# How cadmium-doped crystals compare: distance to the site's neighbours, substitution energy, change in volume per atom and maximum gap near the Fermi level

The table lists 6 cadmium-doped crystals. For each one it gives the distance to the site's neighbours, substitution energy, change in volume per atom and maximum gap near the Fermi level. All values were calculated with LDA in Quantum ESPRESSO.

```json
[
  {"crystal": "Li2MnO3", "crystal structure": "C2/m", "defect": "Cd-doped, cell of 36 atoms", "mean distance to neighbours (Å)": 2.17, "substitution energy (eV)": 4.081, "change in volume (%)": 5.5, "max. gap near the Fermi level (eV)": 1.5},
  {"crystal": "LiAlO2", "crystal structure": "R-3m", "defect": "Cd-doped, cell of 64 atoms", "mean distance to neighbours (Å)": 2.27, "substitution energy (eV)": 7.390, "change in volume (%)": 5.0, "max. gap near the Fermi level (eV)": 5.1},
  {"crystal": "GaIn5P6", "crystal structure": "Pm", "defect": "Cd-doped, cell of 24 atoms", "mean distance to neighbours (Å)": 2.49, "substitution energy (eV)": 0.942, "change in volume (%)": -0.4, "max. gap near the Fermi level (eV)": 0.5},
  {"crystal": "GaIn2AsP2", "crystal structure": "P3m1", "defect": "Cd-doped, cell of 24 atoms", "mean distance to neighbours (Å)": 2.55, "substitution energy (eV)": 1.104, "change in volume (%)": 1.3, "max. gap near the Fermi level (eV)": 0.3},
  {"crystal": "CsCaCl3", "crystal structure": "cubic perovskite", "defect": "Cd-doped, cell of 35 atoms", "mean distance to neighbours (Å)": 2.56, "substitution energy (eV)": 4.212, "change in volume (%)": -1.1, "max. gap near the Fermi level (eV)": 4.7},
  {"crystal": "Al2SbAs", "crystal structure": "R3m", "defect": "Cd-doped, cell of 28 atoms", "mean distance to neighbours (Å)": 2.65, "substitution energy (eV)": 0.801, "change in volume (%)": 0.7, "max. gap near the Fermi level (eV)": 0.6}
]
```

Sort the crystals by distance to the site's neighbours, and the change in volume per atom mostly falls as you go. Cd-doped GaIn2AsP2 and Cd-doped GaIn5P6 go against the trend. The distance to the site's neighbours is 2.55 Å for Cd-doped GaIn2AsP2 and 2.49 Å for Cd-doped GaIn5P6. But the change in volume per atom is 1.3 % for Cd-doped GaIn2AsP2 and -0.4 % for Cd-doped GaIn5P6, so it is larger for Cd-doped GaIn2AsP2. Cd-doped Al2SbAs has the largest distance to the site's neighbours in the table, at 2.65 Å. Cd-doped Li2MnO3 has the smallest, at 2.17 Å. Each defect is neutral. Its energy is given for atoms exchanged with the pure elements.